Bulk modulus and volume per atom for a set of crystals that contain cobalt

I ran EAM calculations in LAMMPS for 9 crystals that contain cobalt, and the table below gives the bulk modulus and volume per atom that came out of them.

```
crystal            bulk modulus (GPa)  volume per atom (Å³)
Co3NiCu2 (C2/m)                 161.5                11.295
Fe8Co7Pt (P4/mmm)               197.7                11.443
Fe4Co3Pd (Im-3m)                184.8                11.822
Co2CuPt (Pmmm)                  176.0                11.920
FeCoNiPd (R3m)                  153.5                12.302
Fe2CoPd (R3m)                   147.2                12.519
Co10Ag3Pd (Pm)                  161.0                12.889
Fe3CoAuPd (Amm2)                156.7                13.007
Co2CuAg3 (P2/m)                 134.5                14.478
```

No crystal in the table has a bulk modulus above that of Fe8Co7Pt, which is 197.7 GPa, or below that of Co2CuAg3, which is 134.5 GPa. The volume per atom and the bulk modulus broadly run against each other here, so that a larger volume per atom usually comes with a lower bulk modulus.

An example that does not follow the pattern is Fe4Co3Pd, whose volume per atom of 11.822 Å³ exceeds the 11.295 Å³ of Co3NiCu2, while the bulk modulus of Fe4Co3Pd (184.8 GPa) is higher than that of Co3NiCu2 (161.5 GPa). A further case is Co10Ag3Pd set against FeCoNiPd. Even though the volume per atom of Co10Ag3Pd (12.889 Å³) is larger than that of FeCoNiPd (12.302 Å³), its bulk modulus is higher, at 161.0 GPa compared with 153.5 GPa for FeCoNiPd.